Calculated values of the density and lattice parameter a for 8 crystals of space group I4/mmm are summarized below. The calculations used MS2 as implemented in GPAW. The mean atomic mass needs no calculation, since it follows from the chemical formula alone.

| crystal | density (g/cm³) | a (Å) | mean atomic mass (u) |
|---|---|---|---|
| WSi2 | 9.90 | 3.205 | 80 |
| LuNi2B2C | 8.78 | 3.423 | 54 |
| NbGe2 | 8.27 | 3.358 | 79 |
| YNi2B2C | 6.23 | 3.498 | 40 |
| Ag3Cl2F | 5.95 | 3.845 | 69 |
| CoNi2Si6 | 4.95 | 3.793 | 38 |
| Na3Cl2F | 2.29 | 3.822 | 26 |
| Li3Cl2F | 2.09 | 3.436 | 18 |

Among these crystals, Ag3Cl2F has the largest lattice parameter a, 3.845 Å, and WSi2 the smallest, 3.205 Å. Crystals with a higher density tend to have a smaller lattice parameter a, although the trend is not strict. Compared with Li3Cl2F, Ag3Cl2F has a higher density (5.95 g/cm³ versus 2.09 g/cm³) but a lattice parameter a that is larger (3.845 Å versus 3.436 Å), contrary to the general tendency. A mean lattice parameter a of 3.701 Å is found for the 3 crystals that contain chlorine, compared with 3.455 Å for the rest.